Calculated Debye temperature and Young's modulus of crystals that contain indium

For 9 crystals that contain indium, the Debye temperature and Young's modulus listed here come from calculations with PET-OMAD-S, carried out in UPET. The mean atomic mass does not come from the calculations at all but simply from the composition in the formula.

```json
[
  {"crystal": "AlGa3InN5 (R3m)", "elastic Debye temperature (K)": 559, "mean atomic mass (u)": 42.1, "Young's modulus (GPa)": 222},
  {"crystal": "GaInO3 (P6_3/mmc)", "elastic Debye temperature (K)": 496, "mean atomic mass (u)": 46.5, "Young's modulus (GPa)": 199},
  {"crystal": "GaIn2Cu3O6 (C2/m)", "elastic Debye temperature (K)": 383, "mean atomic mass (u)": 48.8, "Young's modulus (GPa)": 123},
  {"crystal": "InNi3N (Pm-3m)", "elastic Debye temperature (K)": 412, "mean atomic mass (u)": 61.0, "Young's modulus (GPa)": 184},
  {"crystal": "LuScIn2N4 (Cm)", "elastic Debye temperature (K)": 523, "mean atomic mass (u)": 63.2, "Young's modulus (GPa)": 284},
  {"crystal": "Ga2InBAs4 (Pm)", "elastic Debye temperature (K)": 317, "mean atomic mass (u)": 70.6, "Young's modulus (GPa)": 98},
  {"crystal": "GaInSe2 (P4/mmm)", "elastic Debye temperature (K)": 210, "mean atomic mass (u)": 85.6, "Young's modulus (GPa)": 53},
  {"crystal": "InAs (Pa-3)", "elastic Debye temperature (K)": 229, "mean atomic mass (u)": 94.9, "Young's modulus (GPa)": 66},
  {"crystal": "In4SbAs2P (P-42m)", "elastic Debye temperature (K)": 229, "mean atomic mass (u)": 95.2, "Young's modulus (GPa)": 63}
]
```

In most cases, the crystals with the higher Young's modulus are also the ones with the higher Debye temperature. LuScIn2N4 and AlGa3InN5 go against the tendency: LuScIn2N4 has the higher Young's modulus of the two (284 GPa against 222 GPa), while its Debye temperature is lower (523 K against 559 K). The highest Debye temperature in the table belongs to AlGa3InN5, at 559 K, while GaInSe2 sits at the other end with 210 K. The 3 crystals in the table that contain nitrogen have a mean Debye temperature of 498 K, compared with 311 K for the rest. The calculations leave aside whether these crystals can all be synthesised, and indeed some of them are known only on paper.